Calculated data: ionisation energy, electron affinity and minimum direct gap of 15 films with (010) faces. Method: TPSS. Program: VASP 6.6.1. The crystal structures come from an earlier relaxation with PBEsol.

```
crystal,crystal structure,film,ionisation energy (eV),electron affinity (eV),minimum direct gap (eV)
Y2HfGeO7(010),Cm,4.6 Å,4.9,1.5,3.5
HfTiO4(010),P2_12_12,10.1 Å,6.8,3.8,3.0
Ge2TeS(010),Cm,6.0 Å,4.7,4.1,0.7
MgZn3SeS3(010),Cm,9.7 Å,6.1,3.3,2.8
AlGa2In2P5(010),Imm2,4.0 Å,5.4,3.6,1.8
AlHO2(010),Pnma,7.1 Å,6.5,2.3,4.2
LaYSc2O6(010),Cm,6.9 Å,4.4,1.5,2.9
Al4Sb3As(010),Cm,10.7 Å,5.0,4.4,0.9
Ga3InSbAs3(010),Cm,10.4 Å,4.8,4.1,0.8
TiSiN2O(010),Cc,11.6 Å,5.2,3.2,1.9
SnSiO4(010),Cmmm,16.1 Å,7.1,5.5,1.7
BiSbTe2Se(010),Cm,4.3 Å,4.8,3.5,1.3
AlBN2(010),Pmc2_1,20.1 Å,5.2,3.0,2.2
HfO2(010),P2_1/c,10.3 Å,3.5,1.6,2.0
Al3AsP2(010),Imm2,11.7 Å,5.6,4.5,1.7
```

Electron affinity and minimum direct gap tend to move in opposite directions. Where the electron affinity is larger, the minimum direct gap is mostly smaller. HfTiO4(010) goes against this: its electron affinity is larger than that of TiSiN2O(010) (3.8 eV against 3.2 eV), yet its minimum direct gap is larger (3.0 eV against 1.9 eV).